The following table covers 14 crystals of space group Amm2 that contain platinum. The Young's modulus, transverse speed of sound and minimum optical phonon frequency given there were calculated in MACE with MACE-MPA-0.

| crystal | Young's modulus (GPa) | transverse speed of sound (km/s) | min. optical phonon at Γ (cm⁻¹) |
|---|---|---|---|
| Ni2Pd3PtSi3 | 162 | 2.466 | 76.1 |
| La2Zn3Pt3 | 63 | 1.473 | 44.5 |
| ScNbPt2 | 89 | 1.595 | 71.2 |
| PtWMoSi3 | 209 | 2.675 | 72.1 |
| Pd3PtSi2Ge2 | 128 | 2.202 | 69.6 |
| NiPt5SiGe3 | 146 | 1.989 | 40.3 |
| PtRu3Si2Ge2 | 184 | 2.616 | 64.1 |
| Co3PtSi4 | 174 | 2.797 | 92.9 |
| Fe2Co2NiPt | 212 | 2.727 | 121.9 |
| Ni3Pd2PtSi3 | 164 | 2.508 | 75.6 |
| La2Ag3Pt3 | 60 | 1.384 | 50.3 |
| La2Cd3Pt3 | 51 | 1.333 | 49.8 |
| Al3NiCuPt | 117 | 2.293 | 92.3 |
| Co3Pd2PtSi3 | 189 | 2.688 | 74.4 |

Crystals with a higher transverse speed of sound tend, on the whole, to have a higher Young's modulus as well. This does not hold for Co3PtSi4 and PtWMoSi3. The transverse speed of sound of Co3PtSi4 is higher, at 2.797 km/s against 2.675 km/s, but its Young's modulus is lower, at 174 GPa against 209 GPa.